The table lists elastic constant C12, Grüneisen parameter and linear thermal expansion coefficient at 300 K for 14 crystals of the CsCl type. All values were calculated with PET-OMAD-S in UPET.

| crystal | C12 (GPa) | Grüneisen parameter at 300 K | linear thermal expansion at 300 K (×10⁻⁶/K) |
|---|---|---|---|
| WMo | 198.1 | 1.800 | 5.40 |
| MnSi | 190.9 | 1.993 | 9.48 |
| VMo | 152.5 | 1.630 | 6.85 |
| TiMo | 135.7 | 1.771 | 9.33 |
| ZrOs | 134.1 | 1.722 | 6.39 |
| ZrZn | 102.6 | 1.495 | 9.98 |
| LiAg | 46.0 | 1.992 | 34.06 |
| YMg | 35.4 | 1.283 | 15.63 |
| TlHg | 31.8 | 2.579 | 41.64 |
| LiMg | 21.1 | 1.288 | 32.19 |
| CsCl | 8.6 | 2.299 | 51.70 |
| CsBr | 8.1 | 2.231 | 52.04 |
| RbI | 5.7 | 1.701 | 43.30 |
| CsI | 5.6 | 1.751 | 43.52 |

CsBr has the largest linear thermal expansion coefficient at 300 K in the table, 52.04 ×10⁻⁶/K. The smallest linear thermal expansion coefficient at 300 K belongs to WMo, with 5.40 ×10⁻⁶/K. Sorted by elastic constant C12, the crystals show a mostly falling linear thermal expansion coefficient at 300 K. A crystal with a higher elastic constant C12 usually has a smaller linear thermal expansion coefficient at 300 K. MnSi does not follow this. Its elastic constant C12 is higher than that of ZrOs, 190.9 GPa against 134.1 GPa. Yet its linear thermal expansion coefficient at 300 K is larger: 9.48 ×10⁻⁶/K against 6.39 ×10⁻⁶/K.